Calculated maximum gap near the Fermi level and substitution energy of point defects in crystals that contain nitrogen

Calculated with PBEsol in ABINIT 10.8.3, the maximum gap near the Fermi level and substitution energy of 8 point defects in crystals that contain nitrogen are collected in the table below.

| crystal | crystal structure | defect | max. gap near the Fermi level (eV) | substitution energy (eV) |
|---|---|---|---|---|
| Si2N2O | Cmc2_1 | Ga-doped, cell of 30 atoms | 4.70 | 4.262 |
| GaAl3N4 | Pm-3m | Se-doped, cell of 32 atoms | 1.39 | 7.080 |
| AlGa3In2N6 | Cm | Ge-doped, cell of 36 atoms | 1.18 | 0.267 |
| Sc2InN3 | Immm | C-doped, cell of 30 atoms | 0.92 | 3.889 |
| ZnSiN2 | R3m | Ge-doped, cell of 28 atoms | 0.38 | 1.952 |
| LiRuN | P6_3mc | Os-doped, +1.6% biaxial strain in the (0001) plane, cell of 24 atoms | 0.29 | 0.727 |
| Y2Sc3GaN6 | P3m1 | Sr-doped, cell of 48 atoms | 0.28 | 3.882 |
| GaInN2 | P3m1 | O-doped, +1% biaxial strain in the (0001) plane, cell of 36 atoms | 0.27 | −2.054 |

Substitution energy and maximum gap near the Fermi level tend to rise together here, with some exceptions. Against the tendency, Sr-doped Y2Sc3GaN6 shows a higher substitution energy than Ge-doped AlGa3In2N6 (3.882 eV vs. 0.267 eV), while its maximum gap near the Fermi level is smaller (0.28 eV vs. 1.18 eV). At the top of the maximum gap near the Fermi level range sits Ga-doped Si2N2O with 4.70 eV. At the bottom is O-doped GaInN2 with 0.27 eV.

The defects are neutral, and their energies are for atoms exchanged with the pure elements.